**Calculated ionisation energy and minimum direct gap for films with (100) faces**

This table records the calculated ionisation energy and minimum direct gap for 8 films with (100) faces. All calculations were done with HSE06@PBE in GPAW. The crystal structures had been relaxed beforehand with r2SCAN.

| crystal | crystal structure | film | ionisation energy (eV) | minimum direct gap (eV) |
|---|---|---|---|---|
| Al4GaP5(100) | Imm2 | 5.8 Å | 6.0 | 1.28 |
| Ga5As2P3(100) | C2 | 8.7 Å | 5.1 | 1.69 |
| ZrSe2(100) | Pca2_1 | 6.7 Å | 4.7 | 1.89 |
| CsRbO2(100) | Imm2 | 10.5 Å | 3.3 | 2.35 |
| ZnCd2Se2S(100) | I-4m2 | 4.2 Å | 6.3 | 2.86 |
| SiGeO4(100) | P2_1 | 13.0 Å | 8.2 | 3.38 |
| PbHBrO(100) | Pnma | 3.6 Å | 6.6 | 3.76 |
| BSbO4(100) | I-4 | 9.6 Å | 7.9 | 4.59 |

- Crystals with a larger minimum direct gap mostly had a higher ionisation energy as well.
- The tendency did not hold for CsRbO2(100) and Al4GaP5(100). Although the minimum direct gap of CsRbO2(100) was larger (2.35 eV, compared with 1.28 eV), its ionisation energy came out lower (3.3 eV, compared with 6.0 eV).
- In this set, the ionisation energy was highest for SiGeO4(100), with 8.2 eV, and lowest for CsRbO2(100), with 3.3 eV.